### Computed maximum zone-centre phonon frequency without LO shift, volume per atom and minimum optical phonon frequency for crystals of three elements

The table lists the maximum zone-centre phonon frequency without LO shift, volume per atom and minimum optical phonon frequency of 14 crystals of three elements, calculated with PBEsol in Quantum ESPRESSO 7.5.

```
crystal   structure  max. phonon at Γ, no LO shift (cm⁻¹)  volume per atom (Å³)  min. optical phonon at Γ (cm⁻¹)
In2BrCl        R-3m                                 120.6                 32.29                            40.19
ZnCdSe2       P-4m2                                 202.4                 25.16                            51.12
Sc3InB        Pm-3m                                 458.7                 19.90                           117.29
GaAuS2         R-3m                                 441.7                 19.81                            66.53
ZnGeP2        I-42d                                 387.6                 19.65                            92.94
K2MoO4       spinel                                 892.1                 17.22                            59.66
CaNi2Si2     I4/mmm                                 361.7                 14.88                           144.78
TiCuRu2      P4/mmm                                 269.1                 13.17                            66.67
Al4AsN3       P-43m                                 578.0                 13.02                           190.61
ZrHfO4       P2_1/c                                 780.2                 12.59                            87.49
HfSn3O8        Cmmm                                 751.7                 12.29                            94.89
AlInO3         C2/m                                 778.7                 11.78                            77.20
TiVC2         P-6m2                                 747.7                 10.97                           328.16
MgTiO3          R-3                                 702.4                 10.22                           222.10
```

- In terms of volume per atom, In2BrCl (32.29 Å³) and MgTiO3 (10.22 Å³) mark the two ends of the range.
- The table shows minimum optical phonon frequency and volume per atom moving in opposite directions: where the minimum optical phonon frequency is higher, the volume per atom is mostly smaller.
- The tendency does not hold for Sc3InB compared with TiCuRu2. Although the minimum optical phonon frequency of Sc3InB is higher, 117.29 cm⁻¹ as opposed to 66.67 cm⁻¹, its volume per atom of 19.90 Å³ is larger than the 13.17 Å³ of TiCuRu2.
- CaNi2Si2 and AlInO3 also do not follow the trend. The minimum optical phonon frequency is higher for CaNi2Si2 (144.78 cm⁻¹) than for AlInO3 (77.20 cm⁻¹), while the volume per atom of CaNi2Si2 (14.88 Å³) is larger than that of AlInO3 (11.78 Å³).